Calculations with rVV10, performed in VASP 6.6.1, provide the maximum zone-centre phonon frequency without LO shift and mean nearest-neighbour distance of the 10 crystals of space group P4/mmm tabulated below. The mean atomic mass is obtained from the formula of each compound and is therefore not an outcome of the calculations.

```
crystal   max. phonon at Γ, no LO shift (cm⁻¹)  mean atomic mass (u)  mean nearest-neighbour distance (Å)
Mg3BN3                                  1713.5                    18                                1.764
ScAlN2                                   617.1                    25                                2.175
YAlN2                                    587.0                    36                                2.308
FeSi2                                    532.6                    37                                2.356
Al4Ni3Rh                                 380.7                    48                                2.521
Al4Ni3Ru                                 404.7                    48                                2.530
CdGeSe2                                  141.8                    86                                2.881
AlGa                                     225.8                    48                                2.897
CdSnSe2                                  117.0                    97                                2.974
CdPbSe2                                  118.2                   119                                3.018
```

The highest maximum zone-centre phonon frequency without LO shift in the table belongs to Mg3BN3 (1713.5 cm⁻¹), whereas the lowest maximum zone-centre phonon frequency without LO shift is found for CdSnSe2 (117.0 cm⁻¹). Ordering the crystals by mean atomic mass shows that the maximum zone-centre phonon frequency without LO shift mostly runs the other way. Those with a higher mean atomic mass usually have a lower maximum zone-centre phonon frequency without LO shift. A counterexample is provided by CdPbSe2 and CdSnSe2. The former has the higher mean atomic mass, 119 u as opposed to 97 u, but the higher maximum zone-centre phonon frequency without LO shift, 118.2 cm⁻¹ as opposed to 117.0 cm⁻¹.